**Lattice parameter a and density of states near the Fermi level in a set of crystals of space group Pm-3**

For 16 crystals of space group Pm-3, the table gives the lattice parameter a and density of states near the Fermi level. These values come from calculations with PBEsol, carried out in VASP. The mean atomic mass comes straight from the formula and is not an outcome of the calculations.

| crystal | a (Å) | DOS within 0.2 eV of the Fermi level (states/eV per atom) | mean atomic mass (u) |
|---|---|---|---|
| V6SiGe | 4.678 | 1.38 | 51 |
| V6FeNi | 4.600 | 0.85 | 53 |
| V6FePd | 4.672 | 0.81 | 58 |
| Cr6CdGe | 4.631 | 0.69 | 62 |
| V6FePt | 4.678 | 0.72 | 70 |
| V6FeAu | 4.703 | 1.00 | 70 |
| Ti6AgIr | 5.006 | 1.31 | 73 |
| Cr6GaPb | 4.693 | 0.74 | 74 |
| CoNiMo6 | 4.831 | 1.24 | 87 |
| CoAgMo6 | 4.913 | 1.16 | 93 |
| Nb7Mo | 5.195 | 1.35 | 93 |
| CoPtMo6 | 4.902 | 1.14 | 104 |
| CuPtMo6 | 4.914 | 0.84 | 104 |
| Ta6AlPt | 5.142 | 1.19 | 163 |
| Ta6CuAu | 5.128 | 1.39 | 168 |
| Ta6AuPd | 5.157 | 1.20 | 174 |

If we compare the lattice parameter a with the mean atomic mass, we find that the two rise together for the most part. Ti6AgIr does not fit this tendency: its lattice parameter a is larger than that of CoPtMo6 (5.006 Å against 4.902 Å), yet its mean atomic mass is lower (73 u against 104 u). Consider the series V6FeNi 4.600 Å, V6FePd 4.672 Å, V6FePt 4.678 Å. Only one element changes, moving down its group, and each step brings a larger value of the lattice parameter a. No crystal in the table exceeds Nb7Mo in lattice parameter a, which reaches 5.195 Å there, and none falls below V6FeNi, at 4.600 Å.